For this exercise we took 8 crystals that contain cobalt and calculated their mean nearest-neighbour distance and density of states near the Fermi level with r2SCAN, using VASP 6.6.1. The results are in the table. The column with the mean atomic mass was taken from the formulas, not from the calculations.

| crystal | structure | mean nearest-neighbour distance (Å) | mean atomic mass (u) | DOS within 0.2 eV of the Fermi level (states/eV per atom) |
|---|---|---|---|---|
| CoO | rock salt | 2.1047 | 37.47 | 1.8 |
| Al4CoCu | C2/m | 2.5534 | 38.40 | 0.3 |
| TiAl4Co2 | Cm | 2.4968 | 39.09 | 0.6 |
| Co2C | Pnnm | 1.8855 | 43.29 | 0.9 |
| CoPtSi2 | Pmc2_1 | 2.2883 | 77.55 | 0.2 |
| CoRh | R-3m | 2.6000 | 80.92 | 1.1 |
| CoNi2Pd3 | Amm2 | 2.5545 | 82.60 | 1.0 |
| CoAgSn8 | C222 | 2.6960 | 111.65 | 0.4 |

- The mean nearest-neighbour distance and the mean atomic mass tended to move together. Crystals whose mean nearest-neighbour distance was larger mostly had a mean atomic mass that was higher.
- The trend did not hold for every pair. Al4CoCu had the larger mean nearest-neighbour distance (2.5534 Å against 1.8855 Å), yet its mean atomic mass (38.40 u) was lower than that of Co2C (43.29 u).
- We compared Al4CoCu and CoNi2Pd3, which had nearly the same mean nearest-neighbour distance: 2.5534 Å and 2.5545 Å. Their mean atomic mass came out clearly different, at 38.40 u and 82.60 u.
- The mean nearest-neighbour distance was largest for CoAgSn8 at 2.6960 Å and smallest for Co2C at 1.8855 Å.